### A look at lattice parameter a and density in crystals of space group P6_3/m

Calculations with PET-OMAD-S+D3(BJ) in UPET give the lattice parameter a and density of 6 crystals of space group P6_3/m, collected in the table below. Mean atomic mass comes straight from the formula rather than from the calculations.

```
crystal   mean atomic mass (u)  a (Å)  density (g/cm³)
LaCl3                    61.31  7.431              3.9
Sn3N4                    58.88  8.779              6.0
Ge3Bi2O9                 55.70  6.881              6.4
Ge3N4                    39.13  8.014              5.3
Si3As2O9                 27.01  6.725              3.5
Si3N4                    20.04  7.595              3.2
```

Whatever connection there may be between density and lattice parameter a, it does not show up in these numbers. Sn3N4 tops the list for lattice parameter a with 8.779 Å, while Si3As2O9 comes last with 6.725 Å.